Table of effective electron mass and minimum direct gap for crystals that contain potassium

The table below gives the effective electron mass and minimum direct gap of 9 crystals that contain potassium, calculated with PBE+D3(BJ) in GPAW.

```
crystal    structure  electron mass (mₑ)  minimum direct gap (eV)
K3Sb        P6_3/mmc               0.125                    0.529
KYTaInO6        P4mm               0.439                    2.714
K2CdH2Br2     P4/mmm               0.448                    2.779
KYTaBiO6        P4mm               0.458                    1.687
K2ZnH2Br2     P4/mmm               0.480                    2.805
KNbSb2O6        P4mm               0.561                    1.254
K2SrH2Br2     P4/mmm               0.746                    2.973
K2CaH2Br2     P4/mmm               0.829                    3.560
K2CaH2Cl2     P4/mmm               0.832                    3.522
```

There is a general tendency for a larger minimum direct gap to be accompanied by a larger effective electron mass. The tendency does not hold for K2CdH2Br2 and KNbSb2O6. Here the crystal with the larger minimum direct gap, K2CdH2Br2 (2.779 eV against 1.254 eV), has the smaller effective electron mass (0.448 mₑ against 0.561 mₑ). The largest effective electron mass in the table belongs to K2CaH2Cl2, at 0.832 mₑ, and the smallest to K3Sb, at 0.125 mₑ.